## Lattice parameter b and lattice parameter a calculated for crystals of space group P2/m that contain tin

The 6 crystals of space group P2/m that contain tin in the table below were treated with GFN1-xTB in tblite 0.8.0, and their calculated lattice parameter b and lattice parameter a are listed.

```
crystal  b (Å)  a (Å)
GeSn3    4.476  7.666
SiGeSn2  4.239  7.415
Ge3Sn    4.197  6.881
Ge5Sn    4.172  7.198
Si3Sn    4.079  5.807
Si5Sn    4.039  5.716
```

Broadly speaking, the lattice parameter b follows the lattice parameter a: where one is larger, the other is usually larger. The comparison of Ge5Sn with Ge3Sn runs counter to this trend. Although Ge5Sn has the larger lattice parameter a of the two (7.198 Å against 6.881 Å), its lattice parameter b is smaller (4.172 Å against 4.197 Å). Values of the lattice parameter b range from 4.039 Å for Si5Sn to 4.476 Å for GeSn3. The mean lattice parameter b is 4.119 Å for the 3 crystals that contain silicon and 4.282 Å for those that do not.